Calculated refractive index and longitudinal speed of sound for crystals that contain aluminium

The table lists the refractive index and longitudinal speed of sound of 11 crystals that contain aluminium, calculated with PBE in the unnamed plane-wave code.

```
crystal	structure	long-wavelength refractive index	longitudinal speed of sound (km/s)
ZnAlGaSe4	I-4	2.633	3.9
K4Na2Al2As3P	Cm	2.553	4.0
K2NaAlAsP	Ima2	2.509	4.2
YAlInN3	Cm	2.492	6.3
Al2AsP	C2	2.964	6.6
ScAl2GaIn2N6	Cm	2.509	6.9
YAlGaN3	Cm	2.422	7.1
Al2GaInO6	R3	2.015	7.5
Ga3AlN4	Pm	2.358	7.8
AlN	wurtzite	2.133	10.5
AlBN2	P3m1	2.192	11.5
```

The longitudinal speed of sound ranges from 3.9 km/s for ZnAlGaSe4 to 11.5 km/s for AlBN2. Where the longitudinal speed of sound is higher, the refractive index is usually lower. Al2AsP runs against this: its longitudinal speed of sound is higher than that of K4Na2Al2As3P (6.6 km/s against 4.0 km/s), yet its refractive index is higher (2.964 against 2.553). The 6 crystals that contain nitrogen have a mean longitudinal speed of sound of 8.3 km/s. The others average 5.2 km/s.